The table lists the maximum zone-centre phonon frequency without LO shift, density and volume per atom of 7 crystals of space group I4mm that contain phosphorus. All values were calculated with PET-OMat-S in UPET.

| crystal | max. phonon at Γ, no LO shift (cm⁻¹) | density (g/cm³) | volume per atom (Å³) |
|---|---|---|---|
| Ca3VPO7 | 901.7 | 3.751 | 11.59 |
| Ti2V2Si4As3P | 474.8 | 5.239 | 14.94 |
| CaFe2AsP | 400.3 | 5.506 | 15.54 |
| GaIn6As2P5 | 285.4 | 5.744 | 21.96 |
| BaNi2AsP | 321.6 | 6.153 | 19.47 |
| GaIn4As4P | 229.4 | 6.265 | 22.78 |
| SrAg2BiP | 175.1 | 7.287 | 24.76 |

For SrAg2BiP, the volume per atom is 24.76 Å³. No other crystal here reaches that. At the other end stands Ca3VPO7, with 11.59 Å³. The order by maximum zone-centre phonon frequency without LO shift is the order by volume per atom turned around.